**Computed density and volume per atom across crystals that contain cadmium**

Calculations with Stillinger-Weber in LAMMPS gave the density and volume per atom of 9 crystals that contain cadmium, which are listed here. No calculation is involved in the mean atomic mass, which is determined by the formula.

| crystal | density (g/cm³) | volume per atom (Å³) | mean atomic mass (u) |
|---|---|---|---|
| Zn3Cd2Se2S3 (R3m) | 4.929 | 22.74 | 67.51 |
| Cd6TeS5 (Cm) | 5.081 | 26.21 | 80.20 |
| Cd2HgS3 (Cmc2_1) | 5.790 | 24.93 | 86.93 |
| ZnCd2Te3 (I-4m2) | 5.822 | 31.99 | 112.17 |
| Zn2CdHgTe2Se2 (Pc) | 6.319 | 28.15 | 107.11 |
| Cd4Te2SeS (Amm2) | 5.658 | 29.93 | 101.98 |
| Zn3CdTeSeS2 (Pmm2) | 5.010 | 24.00 | 72.41 |
| ZnCd3S4 (Amm2) | 4.686 | 23.51 | 66.36 |
| Zn5CdSe2S4 (P3m1) | 4.646 | 21.61 | 60.46 |

At 6.319 g/cm³, the density of Zn2CdHgTe2Se2 is the highest in the set. That of Zn5CdSe2S4, 4.646 g/cm³, is the lowest. Crystals with a higher density tend to have a higher mean atomic mass.

The tendency does not hold for Cd2HgS3 and Cd4Te2SeS. Although Cd2HgS3 has the higher density, 5.790 g/cm³ compared with 5.658 g/cm³, its mean atomic mass of 86.93 u is lower than the 101.98 u of Cd4Te2SeS. Cd2HgS3 and ZnCd2Te3 match closely in density (5.790 g/cm³, 5.822 g/cm³) but not in mean atomic mass (86.93 u, 112.17 u). Averaged over the 5 crystals that contain tellurium, the density is 5.578 g/cm³, against 5.013 g/cm³ for the rest. These calculations do not establish whether all of the crystals can be made. Some of them exist only on paper.